Mean nearest-neighbour distance, ionisation energy and minimum direct gap for a set of films that contain nitrogen

The mean nearest-neighbour distance, ionisation energy and minimum direct gap of 9 films that contain nitrogen were computed with PBEsol in CP2K. The table collects the results.

| crystal | crystal structure | film | mean nearest-neighbour distance (Å) | ionisation energy (eV) | minimum direct gap (eV) |
|---|---|---|---|---|---|
| YSc4N5(110) | C2/m | 9.1 Å | 2.09 | 3.5 | 0.8 |
| ZnGeN2(100) | Pna2_1 | 5.4 Å | 1.82 | 5.8 | 1.6 |
| Ca2BrN(11-20) | R-3m | 3.7 Å | 2.40 | 3.0 | 1.2 |
| AlN(0001) | P6_3/mmc | 8.4 Å | 1.92 | 5.5 | 3.8 |
| ZnSiN2(100) | Pna2_1 | 10.5 Å | 1.77 | 5.7 | 2.1 |
| NbNO(110) | I4_1md | 8.4 Å | 1.89 | 6.6 | 1.9 |
| CsCSN(100) | Pnma | 8.2 Å | 1.80 | 5.4 | 4.2 |
| YAl2N3(10-10) | P-3m1 | 13.4 Å | 1.95 | 2.3 | 0.2 |
| GeSnN2(010) | Ima2 | 7.7 Å | 1.94 | 4.6 | 1.8 |

The ionisation energy tends to fall as the mean nearest-neighbour distance rises. Compare NbNO(110) and ZnSiN2(100). The mean nearest-neighbour distance is 1.89 Å for NbNO(110) and 1.77 Å for ZnSiN2(100). The ionisation energy of NbNO(110), 6.6 eV, is nevertheless higher than that of ZnSiN2(100), 5.7 eV.